**Silicon-doped crystals, calculated density of states near the Fermi level, change in volume per atom and distance to the site's neighbours**

Calculations with PBEsol in VASP 6.6.1 gave density of states near the Fermi level, change in volume per atom and distance to the site's neighbours for 16 silicon-doped crystals, as tabulated below.

```
crystal       crystal structure                      defect  DOS within 0.4 eV of the Fermi level (states/eV per atom)  change in volume (%)  mean distance to neighbours (Å)
Al3Ga3As2PN3               P31m  Si-doped, cell of 36 atoms                                                      0.157                 6.091                             1.78
AlBSbN                      R3m  Si-doped, cell of 28 atoms                                                      0.187                −0.181                             1.88
InB2As2P                   P3m1  Si-doped, cell of 24 atoms                                                      0.198                 4.430                             2.38
Al2AsN                     P3m1  Si-doped, cell of 36 atoms                                                      0.131                 3.712                             2.41
Hf3Al2WC2                  P3m1  Si-doped, cell of 32 atoms                                                      0.338                 3.449                             2.41
FeNiAs4                    R-3m  Si-doped, cell of 24 atoms                                                      0.549                −1.191                             2.41
TaNbC2                     R-3m  Si-doped, cell of 28 atoms                                                      0.339                 3.543                             2.42
Al2NiRu                 Heusler  Si-doped, cell of 32 atoms                                                      0.399                −0.412                             2.48
LaAl3Au                    I4mm  Si-doped, cell of 25 atoms                                                      0.272                −0.808                             2.57
AuSb2                      Pa-3  Si-doped, cell of 24 atoms                                                      0.403                −2.061                             2.58
Al3Co                Cu3Au type  Si-doped, cell of 32 atoms                                                      0.417                −0.538                             2.63
Al4Ag                     P-6m2  Si-doped, cell of 40 atoms                                                      0.377                −0.425                             2.84
Al3Ga                      Cmmm  Si-doped, cell of 32 atoms                                                      0.393                −0.350                             2.84
MgAl3                      Cmmm  Si-doped, cell of 32 atoms                                                      0.353                −0.657                             2.89
TiTaAlC                   P-3m1  Si-doped, cell of 32 atoms                                                      0.313                −0.846                             2.92
Mg5In                     P-62m  Si-doped, cell of 36 atoms                                                      0.393                −1.301                             3.09
```

Change in volume per atom is largest for Si-doped Al3Ga3As2PN3 (6.091 %) and smallest for Si-doped AuSb2 (−2.061 %). Distance to the site's neighbours and change in volume per atom tend to move in opposite directions: where distance to the site's neighbours is larger, change in volume per atom is usually smaller. The tendency does not hold for Si-doped Al3Ga and Si-doped FeNiAs4. With distance to the site's neighbours values of 2.84 Å and 2.41 Å, the change in volume per atom of Si-doped Al3Ga is larger: −0.350 % against −1.191 %. Averaged over the 4 crystals that contain arsenic, change in volume per atom is 3.260 %. Over the other crystals it is −0.049 %. Si-doped InB2As2P and Si-doped FeNiAs4 have nearly the same distance to the site's neighbours, 2.38 Å and 2.41 Å, but clearly different change in volume per atom: 4.430 % against −1.191 %.